The electron affinity, ionisation energy and band gap of films that contain tin

The electron affinity, ionisation energy and band gap of 6 films that contain tin were calculated with rev-vdW-DF2 by means of VASP. The values are reported in the table below. The structures used here had previously been relaxed with r2SCAN.

| crystal | crystal structure | film | electron affinity (eV) | ionisation energy (eV) | band gap (eV) |
|---|---|---|---|---|---|
| GeSnO4(010) | Cmmm | 6.6 Å | 6.49 | 7.88 | 1.4 |
| SnSiO4(010) | Cmmm | 16.1 Å | 5.76 | 7.34 | 1.6 |
| SrSnS2(010) | P2_1/c | 17.5 Å | 2.54 | 4.13 | 1.6 |
| Si3Sn(100) | C2/m | 6.6 Å, H-capped | 3.72 | 4.92 | 1.2 |
| Si2Ge3Sn(11-20) | P3m1 | 8.1 Å, H-capped | 3.54 | 4.67 | 1.1 |
| Si3GeSn2(11-20) | P3m1 | 8.2 Å, H-capped | 3.67 | 4.66 | 1.0 |

A tendency is seen for the ionisation energy to increase with the electron affinity: crystals with a larger electron affinity mostly show a higher ionisation energy. The tendency does not hold for Si3GeSn2(11-20) and Si2Ge3Sn(11-20). Here Si3GeSn2(11-20) has the larger electron affinity (3.67 eV, against 3.54 eV for Si2Ge3Sn(11-20)), but its ionisation energy, 4.66 eV, is lower than the 4.67 eV found for Si2Ge3Sn(11-20). At one end of the range lies GeSnO4(010), with an electron affinity of 6.49 eV, and at the other end lies SrSnS2(010), with an electron affinity of 2.54 eV.